Using the unnamed code with r2SCAN, the formation energy, mean nearest-neighbour distance and density were calculated for each of 16 crystals that contain nitrogen, and the table records the results.

| crystal | formation energy (eV/atom) | mean nearest-neighbour distance (Å) | density (g/cm³) |
|---|---|---|---|
| SiN (Pnnm) | -0.98 | 1.7387 | 2.8 |
| Mg4Si3SnN8 (P3m1) | -0.84 | 1.8227 | 3.7 |
| Y2Sc6CN (Fm-3m) | -0.37 | 2.5121 | 3.8 |
| Si3Ge3N8 (Cc) | -0.71 | 1.7508 | 4.3 |
| Ti4AlSiN2 (P-6m2) | -1.31 | 2.2416 | 4.5 |
| ZnSiN2 (R3m) | -0.64 | 1.7735 | 4.8 |
| Ga2PN (P-4m2) | -0.33 | 2.1032 | 5.0 |
| ZnGeN2 (Ima2) | 0.13 | 1.8544 | 5.1 |
| Ti3Al2RuN2 (P3m1) | -0.92 | 2.2417 | 5.2 |
| Nb2Si2CN (P4mm) | -0.29 | 2.0544 | 6.4 |
| TiNb4CN4 (P3m1) | -1.18 | 2.2041 | 7.5 |
| Nb4C3N (Fmm2) | -0.54 | 2.2487 | 7.7 |
| TiMo2N3 (P6_3/mmc) | -0.91 | 2.1455 | 7.9 |
| Nb4CN2 (I-4m2) | -0.97 | 2.1715 | 8.0 |
| HfTiPb2N4 (Pmc2_1) | -0.80 | 2.0589 | 8.5 |
| Hf2TiN3 (P-3m1) | -1.89 | 2.2080 | 11.3 |

In this set, the formation energy ranged from -1.89 eV/atom for Hf2TiN3 to 0.13 eV/atom for ZnGeN2. Comparing the columns for formation energy and mean nearest-neighbour distance revealed no clear tendency in either direction. For the 6 entries that contain titanium, the mean formation energy came to -1.17 eV/atom, whereas the other entries gave -0.55 eV/atom.